Quantum ESPRESSO 7.5 calculations with PBE give the minimum direct gap and mean nearest-neighbour distance listed here for 9 crystals that contain hafnium.

```
crystal     structure  minimum direct gap (eV)  mean nearest-neighbour distance (Å)
Hf2AgSbO6          R3                      3.0                               2.0590
HfSnO4         P2_1/m                      2.7                               2.0483
Sr2ZrHfO6      P4/mbm                      3.9                               2.2008
Zr3HfO8          R-3m                      3.7                               2.2091
Hf2GeO6            C2                      4.5                               1.8447
Zr3HfS8            P1                      1.0                               2.5436
ZrHfO4           C2/m                      4.4                               2.0771
SrZrHfPbO6        R3m                      3.9                               2.1496
HfTiO4          I-4m2                      2.5                               1.9978
```

The largest minimum direct gap belongs to Hf2GeO6 (4.5 eV), the smallest to Zr3HfS8 (1.0 eV). Here the minimum direct gap says little about the mean nearest-neighbour distance.